Each of the 10 films that contain tellurium in the table was calculated with PBEsol in VASP, and the columns give the resulting surface energy and band gap.

| crystal | crystal structure | film | surface energy (J/m²) | band gap (eV) |
|---|---|---|---|---|
| Nb3Te4(0001) | P6_3/m | 3.6 Å | 0.61 | 0.000 |
| Sb2Te3(100) | Immm | 4.3 Å | 0.29 | 0.000 |
| CrPtTe2(11-20) | P-3m1 | 8.3 Å | 0.52 | 0.000 |
| Mg2Zn2Te3S(010) | Cm | 10.6 Å | 0.30 | 2.030 |
| Te8Se(100) | C2 | 14.8 Å | 0.21 | 0.506 |
| PtTe2(10-10) | CdI2 type | 14.0 Å | 0.71 | 0.000 |
| Zn3Te2Se(100) | Imm2 | 8.4 Å | 0.34 | 1.846 |
| InCuTe2(110) | I-42d | 6.6 Å | 0.35 | 0.258 |
| TeO2(001) | P4_32_12 | 7.4 Å | 0.17 | 3.324 |
| Sn2TeSe(11-20) | R-3m | 10.8 Å | 0.44 | 0.000 |

- The surface energy generally runs against the band gap: a larger band gap mostly comes with a lower surface energy.
- The tendency does not hold for InCuTe2(110) and Sb2Te3(100). With 0.258 eV against 0.000 eV, InCuTe2(110) leads in band gap, while its surface energy of 0.35 J/m² is higher than the 0.29 J/m² of Sb2Te3(100).
- Another counterexample is found in Mg2Zn2Te3S(010) and Te8Se(100). With 2.030 eV, Mg2Zn2Te3S(010) has a larger band gap than Te8Se(100) with 0.506 eV, while its surface energy (0.30 J/m²) is higher than that of Te8Se(100) (0.21 J/m²).